For 11 crystals of two elements we calculated the elastic constant C33, bulk modulus and minimum optical phonon frequency with MEAM in LAMMPS, and the results are in the table below.

| crystal | structure | C33 (GPa) | bulk modulus (GPa) | min. optical phonon at Γ (cm⁻¹) |
|---|---|---|---|---|
| FeCo8 | I4/mmm | 278 | 202.47 | 160 |
| CoCu2 | P-3m1 | 267 | 173.88 | 107 |
| FeNi2 | I4/mmm | 311 | 177.80 | 122 |
| Fe4Ni | R-3m | 283 | 175.37 | 66 |
| Co2Cu | CdI2 type | 284 | 193.21 | 110 |
| NiPd | WC type | 306 | 185.49 | 118 |
| Co5Pd3 | P-6m2 | 332 | 207.73 | 44 |
| CrNi3 | P-6m2 | 336 | 181.61 | 98 |
| NiPd5 | P-3m1 | 290 | 193.01 | 49 |
| Ni4Pd | R-3m | 323 | 187.35 | 76 |
| FePd | NiAs type | 206 | 173.48 | 57 |

- FeCo8 comes out with the highest minimum optical phonon frequency, at 160 cm⁻¹, while Co5Pd3 has the lowest minimum optical phonon frequency, at 44 cm⁻¹.
- There is no clear pattern linking the minimum optical phonon frequency to the elastic constant C33 in this table.
- The elastic constant C33 hardly differs between FeCo8 (278 GPa) and Fe4Ni (283 GPa). The minimum optical phonon frequency does, though: 160 cm⁻¹ for FeCo8, 66 cm⁻¹ for Fe4Ni.
- Looking at the 5 crystals that contain palladium, their minimum optical phonon frequency averages 69 cm⁻¹. The other crystals average 110 cm⁻¹.